**A table of change in volume per atom and distance to the site's neighbours for point defects in crystals that contain ruthenium**

Below you will find 14 point defects in crystals that contain ruthenium, together with their change in volume per atom and distance to the site's neighbours. These numbers were calculated using the unnamed plane-wave code and r2SCAN.

```
crystal        crystal structure                                          defect  change in volume (%)  mean distance to neighbours (Å)
ZrRuP                       Pnma                                        12.5% Hf                  -0.3                           2.8531
VRu                    CsCl type                      Ti-doped, cell of 32 atoms                   0.5                           2.5966
Ti4AlRu5                  P4/mmm                                           5% Hf                   0.7                           2.8571
RuSi                       P2_13                      Co-doped, cell of 32 atoms                  -0.9                           2.6538
Ru2B3                   P6_3/mmc                                        16.7% Ga                  10.0                           2.2224
Pt3Ru5                      Pmm2                                        8.33% Au                   0.5                           2.7679
CaRuO3                      Pnma                       N-doped, cell of 40 atoms                   0.0                           1.7738
RuWO5                       Amm2  5% N, +0.75% biaxial strain in the (100) plane                  -0.1                           1.8223
Ti2Al2RhIrRu2               I4mm                      Ni-doped, cell of 32 atoms                  -0.5                           2.7879
ScRu                   CsCl type                                        12.5% Zr                   0.7                           2.7617
BaRu2As2                  I4/mmm                       P-doped, cell of 25 atoms                  -0.7                           2.2986
RuSe2                       Pa-3                      Ta-doped, cell of 24 atoms                   2.8                           2.5913
ThRu2B2                     Fddd                                        12.5% Fe                  -1.9                           2.0140
ZrRuAs                     P-62m                      Hf-doped, cell of 27 atoms                  -0.2                           3.0521
```

Of the crystals in the table, Hf-doped ZrRuAs has the largest distance to the site's neighbours, at 3.0521 Å, and N-doped CaRuO3 has the smallest, at 1.7738 Å. There is no clear link between the change in volume per atom and the distance to the site's neighbours among these crystals.